### Table of mean nearest-neighbour distance, formation energy and density for crystals of space group Amm2

This table holds calculated values for 11 crystals of space group Amm2. It gives their mean nearest-neighbour distance, formation energy and density. PBEsol in GPAW was used. Note on the mean atomic mass: it is taken from the formula. It was not calculated.

```
crystal      mean nearest-neighbour distance (Å)  mean atomic mass (u)  formation energy (eV/atom)  density (g/cm³)
Na2LiS3                                    2.449                  24.8                     −0.8663            2.055
Si15Sn                                     2.367                  33.7                      0.0386            2.687
Ca2AlSb                                    2.980                  57.2                     −0.6111            3.428
Nb2Si2Ge3C                                 2.183                  59.0                      0.4691            5.316
BaTiSe3                                    2.612                  84.4                     −1.4502            5.562
BaSrCu2Ge6                                 2.646                  78.8                     −0.3964            6.493
In2Cu3Ge                                   2.622                  82.2                      0.1416            8.415
TaPtSi4                                    2.554                  81.4                     −0.2217            9.403
Hf3SnO8                                    2.051                  65.2                     −3.0388            9.777
Pd3PtRu2Si3                                2.411                  89.0                     −0.5425           10.570
FePtB2                                     2.016                  68.1                     −0.1479           12.248
```

Crystals with a higher mean atomic mass mostly have a higher density. BaTiSe3 is an exception. Its mean atomic mass is higher than that of Hf3SnO8 (84.4 u against 65.2 u). But its density is lower: 5.562 g/cm³ against 9.777 g/cm³.

BaTiSe3 has heavier atoms, yet it is less dense than Hf3SnO8. The reason is that its atoms take up more room. The volume per atom is 25.20 Å³ for BaTiSe3 and 11.07 Å³ for Hf3SnO8. The density ranges from 2.055 g/cm³ for Na2LiS3 to 12.248 g/cm³ for FePtB2.